Using VASP 6.6.1 with SCAN, we computed the volume per atom and formation energy of 10 crystals that contain zirconium. The table gives the values. The column for mean atomic mass came from the formula alone, not from the calculations.

| crystal | volume per atom (Å³) | formation energy (eV/atom) | mean atomic mass (u) |
|---|---|---|---|
| ZrNi2Sb (P6_3/mmc) | 15.60 | -0.6535 | 82.59 |
| Ba2ZrPbO6 (P4/mmm) | 15.24 | -2.8013 | 66.91 |
| ZrHfRu4Si4 (P4/mmm) | 15.16 | -0.8180 | 78.63 |
| Zr3CN2 (P-3m1) | 12.38 | -1.7171 | 52.28 |
| ZrHfN2 (P-6m2) | 11.69 | -1.9526 | 74.43 |
| ZrO2 (P4_2/nmc) | 11.26 | -3.8244 | 41.07 |
| ZrHfSiGeO8 (I-4m2) | 11.24 | -3.1725 | 41.54 |
| ZrHfSi2O8 (I-4m2) | 10.75 | -3.5254 | 37.82 |
| ZrTiTa2N4 (Pmm2) | 10.64 | -1.5410 | 69.63 |
| ZrB2 (P6/mmm) | 10.24 | -1.0493 | 37.61 |

Of the crystals in the table, ZrNi2Sb had the largest volume per atom (15.60 Å³) and ZrB2 the smallest volume per atom (10.24 Å³). In most cases, the crystals with the higher mean atomic mass also showed the larger volume per atom.

ZrTiTa2N4 and ZrO2 went against the tendency. The mean atomic mass was higher for ZrTiTa2N4 (69.63 u) than for ZrO2 (41.07 u), while the volume per atom of ZrTiTa2N4 (10.64 Å³) was smaller than that of ZrO2 (11.26 Å³). We saw the same kind of deviation for ZrHfN2 and Ba2ZrPbO6. Here ZrHfN2 showed the higher mean atomic mass (74.43 u, compared with 66.91 u for Ba2ZrPbO6), but the volume per atom computed for ZrHfN2, 11.69 Å³, was smaller than the 15.24 Å³ computed for Ba2ZrPbO6.